I ran PBEsol calculations in the unnamed plane-wave code for 12 crystals of space group I4mm, and the table gives their volume per atom and density of states near the Fermi level. The mean atomic mass in the table is not a result of the calculations. It follows from the formula of each crystal.

| crystal | volume per atom (Å³) | DOS within 0.2 eV of the Fermi level (states/eV per atom) | mean atomic mass (u) |
|---|---|---|---|
| LaGaNi2Si | 16.6 | 0.93 | 70.82 |
| CoNiCu | 10.7 | 0.87 | 60.39 |
| LaNi2SiPb | 18.6 | 0.78 | 98.32 |
| NbMo2CN2 | 10.6 | 0.53 | 54.14 |
| AlCoAg | 13.4 | 0.48 | 64.59 |
| SrZnRuO4 | 12.4 | 0.46 | 45.44 |
| SrZnOsO4 | 12.8 | 0.43 | 58.18 |
| SnPbSeO2 | 17.5 | 0.41 | 87.38 |
| CaIrSi3 | 17.1 | 0.37 | 63.31 |
| HfTi3CrN5 | 9.7 | 0.36 | 44.41 |
| HfTa2Nb2N5 | 10.7 | 0.36 | 79.62 |
| SnSb | 29.3 | 0.34 | 120.23 |

The volume per atom is largest for SnSb (29.3 Å³) and smallest for HfTi3CrN5 (9.7 Å³). Crystals with a higher mean atomic mass mostly have a larger volume per atom as well. An exception to this is HfTa2Nb2N5. Its mean atomic mass (79.62 u) is higher than that of CaIrSi3 (63.31 u), yet its volume per atom (10.7 Å³) is smaller than the 17.1 Å³ of CaIrSi3.